For this exercise I calculated the minimum direct gap and mean nearest-neighbour distance of 10 films that contain arsenic with PBE, running GPAW 26.7.0, and collected the results in the table below.

```
crystal,crystal structure,film,minimum direct gap (eV),mean nearest-neighbour distance (Å)
In2AsP(11-20),R3m,4.3 Å,1.7,2.5461
AlInAs2(11-20),R3m,8.4 Å,1.2,2.5143
Al3SbAs2(010),Imm2,18.8 Å,1.1,2.5107
Ga2InAs3(11-20),P3m1,8.3 Å,1.0,2.5105
Ga5Sb2As3(010),Cm,4.2 Å,1.5,2.4889
Al2In3As4P(010),Cm,4.2 Å,1.8,2.4577
ZnGeAs2(110),I-42d,10.2 Å,0.7,2.4490
ZnAs(010),Pbca,3.7 Å,1.4,2.4342
Al4SbAsP2(010),Cm,4.1 Å,2.1,2.3714
BeSnAs2(11-20),R3m,8.0 Å,0.5,2.3553
```

I find no clear connection between minimum direct gap and mean nearest-neighbour distance among these crystals. The minimum direct gap ranges from 0.5 eV for BeSnAs2(11-20) up to 2.1 eV for Al4SbAsP2(010). A mean minimum direct gap of 1.9 eV holds for the 3 crystals that contain phosphorus, and one of 1.1 eV for all others.